### Elastic constant C12 and lattice parameter a of crystals with the cubic Laves structure

This page collects the calculated elastic constant C12 and lattice parameter a of 7 crystals with the cubic Laves structure, obtained with PET-OMAD-S in UPET 0.3.1.

| crystal | C12 (GPa) | a (Å) |
|---|---|---|
| Au2Bi | 106 | 7.94 |
| RbSb2 | 25 | 9.13 |
| LaMg2 | 24 | 8.69 |
| LaAg2 | 61 | 8.11 |
| YNi2 | 94 | 7.07 |
| ScPt2 | 146 | 7.42 |
| LaAl2 | 31 | 8.03 |

Lattice parameter a and elastic constant C12 mostly run opposite: a larger lattice parameter a usually comes with a lower elastic constant C12. One exception is Au2Bi compared with YNi2: a larger lattice parameter a (7.94 Å against 7.07 Å), but a higher elastic constant C12 (106 GPa against 94 GPa). The lattice parameter a ranges from 7.07 Å for YNi2 to 9.13 Å for RbSb2.